Calculated distance to the site's neighbours, change in volume per atom and gap between filled and empty levels of point defects in crystals that contain sulfur

The following table collects distance to the site's neighbours, change in volume per atom and gap between filled and empty levels for 10 point defects in crystals that contain sulfur. These are calculated values, obtained with HSE06 using the unnamed code.

```
crystal    crystal structure                      defect  mean distance to neighbours (Å)  change in volume (%)  gap between filled and empty levels (eV)
Mg2ZnSe2S             Cmc2_1  Te-doped, cell of 48 atoms                            2.716                 1.004                                      3.40
AgGaS2                 I-42d  In-doped, cell of 32 atoms                            2.460                 1.668                                      2.12
ZnS                   P6_3mc                    16.7% Hg                            2.511                 4.588                                      1.99
Mg2CdSeS2             Cmc2_1  Sb-doped, cell of 36 atoms                            2.794                 1.847                                      1.19
PbS                rock salt                    12.5% Mg                            2.794                -3.984                                      0.78
Ga2S3                   P6_1  Sb-doped, cell of 30 atoms                            2.603                 1.890                                      0.50
CuSbS2                  Pnma  Si-doped, cell of 32 atoms                            2.476                -0.153                                      0.02
CuInS2                 I-42d                      25% Mo                            2.318                 3.764                                      0.00
PtS                   P4_2/m                    12.5% Bi                            2.675                 5.486                                      0.00
MgCd5S6                 P3m1  As-doped, cell of 36 atoms                            2.603                 0.674                                      0.00
```

The distance to the site's neighbours is almost the same for In-doped AgGaS2 and Si-doped CuSbS2, at 2.460 Å and 2.476 Å. Their gaps between filled and empty levels, 2.12 eV and 0.02 eV, differ clearly. The distance to the site's neighbours and the gap between filled and empty levels seem to vary independently of each other in this table.